Below are the work function, density of states near the Fermi level and energy above the bulk of 9 sheets that contain bromine. Every value was computed with PBE+D3(BJ) using VASP.

```
crystal	form	work function (eV)	DOS within 0.2 eV of the Fermi level (states/eV per atom)	energy above the bulk (J/m²)
ZrHfAs2Br2	single layer	4.864	0.2	0.45
ZrPbPBr	2 layers	4.230	0.4	0.43
Sb4As3Br3	single layer	4.916	0.1	0.38
TiBrO	2 layers	4.777	0.5	0.37
Ta3Br8	2 layers	4.068	0.5	0.35
CuBr2	3 layers	5.957	0.7	0.31
VBrO	single layer	4.933	0.8	0.28
TiBr3	2 layers	4.935	0.7	0.26
LaBr2	4 layers	4.045	1.5	0.26
```

The energy above the bulk and the density of states near the Fermi level run roughly against each other in this table, in that a higher energy above the bulk usually comes with a lower density of states near the Fermi level. Comparing VBrO and TiBr3 shows an exception. The energy above the bulk is higher for VBrO (0.28 J/m²) than for TiBr3 (0.26 J/m²). The density of states near the Fermi level, however, is higher for VBrO (0.8 states/eV per atom) than for TiBr3 (0.7 states/eV per atom).